### Crystals that contain silicon, calculated elastic constant C11, maximum zone-centre phonon frequency without LO shift and elastic constant C13

Below are elastic constant C11, maximum zone-centre phonon frequency without LO shift and elastic constant C13 for 15 crystals that contain silicon. These are calculated values, obtained with PET-MAD-S 1.6 in UPET.

| crystal | structure | C11 (GPa) | max. phonon at Γ, no LO shift (cm⁻¹) | C13 (GPa) |
|---|---|---|---|---|
| CdAg2SiSe4 | I-4 | 63.1 | 379.6 | 45.02 |
| Si4GeSn5 | R3m | 88.3 | 397.1 | 34.60 |
| SiGeSn2 | P3m1 | 96.7 | 336.0 | 25.69 |
| SiSnAs2 | I-42d | 97.3 | 394.4 | 32.52 |
| Si4GeSn3 | R3m | 100.5 | 456.9 | 35.56 |
| SiGe3Sn | R3m | 109.9 | 388.0 | 32.04 |
| Y3SiF5 | P-62m | 121.7 | 383.9 | 8.49 |
| Si2Ge | P-3m1 | 156.7 | 490.2 | 39.14 |
| Al4SiC2 | R3m | 167.1 | 826.2 | 70.69 |
| HfSiS | P4/nmm | 247.9 | 356.6 | 84.02 |
| ZrHfSiN | R3m | 261.0 | 519.5 | 109.96 |
| SiPbC2 | P3m1 | 277.3 | 833.2 | 66.43 |
| ZrSi2C3 | P3m1 | 344.8 | 881.5 | 84.43 |
| Al2CuSiN4 | P-6m2 | 375.1 | 720.0 | 101.27 |
| Si4PbC5 | R3m | 385.3 | 890.4 | 69.65 |

Si4PbC5 and CdAg2SiSe4 mark the two ends of the elastic constant C11 range. The value is 385.3 GPa for Si4PbC5 and 63.1 GPa for CdAg2SiSe4. The maximum zone-centre phonon frequency without LO shift and the elastic constant C11 tend to increase together in this table. An exception: Si4GeSn5 has a higher maximum zone-centre phonon frequency without LO shift than HfSiS (397.1 cm⁻¹ against 356.6 cm⁻¹), yet its elastic constant C11 of 88.3 GPa is lower than the 247.9 GPa of HfSiS. The 5 crystals that contain tin have a mean elastic constant C11 of 98.5 GPa. The others have a mean of 240.0 GPa.